Here we list maximum atomic spin moment and volume per atom for 9 crystals of space group Fm-3m. The calculations used PBEsol and were run in VASP.

```
crystal,max. spin moment of an atom (μB),volume per atom (Å³)
Lu2TiCoO6,0.762,10.6
AlFe3,2.307,11.3
Ba2FeCuO6,2.343,12.2
TaFe3,2.542,12.3
Ba2MgReO6,0.409,13.0
Ba2PrSbO6,1.802,15.6
Cs2CoAgF6,2.805,16.3
Sr2CrFeSe6,2.789,22.9
Cs3HoBr6,3.759,44.8
```

In most cases, the volume per atom is larger where the maximum atomic spin moment is larger. This is a tendency, not a rule. AlFe3 is an exception. Its maximum atomic spin moment is larger than that of Ba2MgReO6 (2.307 μB against 0.409 μB). Yet its volume per atom is smaller: 11.3 Å³ against 13.0 Å³. The 4 crystals that contain oxygen have a mean maximum atomic spin moment of 1.329 μB. The others have a mean of 2.840 μB.